For 10 crystals that contain ruthenium, the table reports maximum atomic spin moment, degree of spin polarisation near the Fermi level and density of states near the Fermi level as obtained from calculations with r2SCAN. These calculations were carried out in Quantum ESPRESSO. The geometries used here come from an earlier relaxation with PBE. The mean atomic mass is not a calculated result. It follows directly from the chemical formula.

| crystal | structure | max. spin moment of an atom (μB) | mean atomic mass (u) | degree of spin polarisation (%) | DOS within 0.2 eV of the Fermi level (states/eV per atom) |
|---|---|---|---|---|---|
| Ba2TiRuO6 | Fm-3m | 1.17 | 51.96 | 100 | 0.222 |
| Ba2TaRuO6 | Fm-3m | 0.64 | 65.27 | 100 | 0.337 |
| Cu6PdRuN2 | P4/mmm | 1.73 | 61.68 | 72 | 0.389 |
| RuH3 | R-3c | 0.49 | 26.02 | 69 | 0.253 |
| CoRu | CsCl type | 2.32 | 80.00 | 61 | 0.582 |
| CoNiPtRu | Pmmm | 2.25 | 103.44 | 22 | 0.441 |
| CoRu | P-3m1 | 1.97 | 80.00 | 20 | 0.971 |
| Mn6PdRuN2 | P4/mmm | 3.36 | 56.51 | 20 | 0.733 |
| CoRu | R-3m | 2.09 | 80.00 | 5 | 0.862 |
| MnCoNiRu | Pmmm | 3.52 | 68.41 | 2 | 1.070 |

At 3.52 μB, the maximum atomic spin moment of MnCoNiRu is the largest in the set. At 0.49 μB, that of RuH3 is the smallest. Crystals with a larger maximum atomic spin moment tend to have a higher density of states near the Fermi level.

One exception concerns CoRu (CsCl type) and CoRu (P-3m1). Of the two, CoRu (CsCl type) has the larger maximum atomic spin moment, at 2.32 μB compared with 1.97 μB. Its density of states near the Fermi level of 0.582 states/eV per atom is nevertheless lower than the 0.971 states/eV per atom found for CoRu (P-3m1). The 5 crystals that contain cobalt have a mean maximum atomic spin moment of 2.43 μB. The remaining crystals average 1.48 μB.